## Computed volume per atom, formation energy and density of crystals that contain aluminium

Let's start with the table. It holds the volume per atom, formation energy and density of 11 crystals that contain aluminium, all computed with PBEsol in ABINIT 10.8.3.

```
crystal     structure  volume per atom (Å³)  formation energy (eV/atom)  density (g/cm³)
ScAlCu2O4       P-3m1                11.205                       -2.20             4.87
MgAl2O4        spinel                 9.482                       -3.06             3.56
ScAl3Ga2N6         Cm                11.312                       -1.24             4.27
Li3Al2GaO6         Cm                10.288                       -2.30             3.23
Ti3AlSi         Pm-3m                18.820                        0.12             3.51
AlMo3           Pm-3n                14.905                       -0.25             8.77
ZnAl2Te4          I-4                29.934                       -0.41             4.99
TaAlO4         I4_1md                10.259                       -2.99             7.34
YScAl2N4         P4mm                10.899                       -1.49             4.64
Sc3AlC          Pm-3m                17.866                       -0.62             3.23
AlB3P4          P-43m                13.675                       -0.21             2.78
```

Roughly speaking, the crystals that have the higher formation energy are also the ones with the larger volume per atom, though there are exceptions. One pair that breaks the pattern is AlB3P4 and ZnAl2Te4. The formation energy of AlB3P4 is -0.21 eV/atom and that of ZnAl2Te4 is -0.41 eV/atom, yet the volume per atom of AlB3P4, 13.675 Å³, is smaller than the 29.934 Å³ of ZnAl2Te4. If we split the table, the 4 crystals that contain oxygen average -2.64 eV/atom in formation energy, and the others average -0.59 eV/atom. Of all the crystals here, Ti3AlSi has the highest formation energy, at 0.12 eV/atom, and MgAl2O4 has the lowest, at -3.06 eV/atom.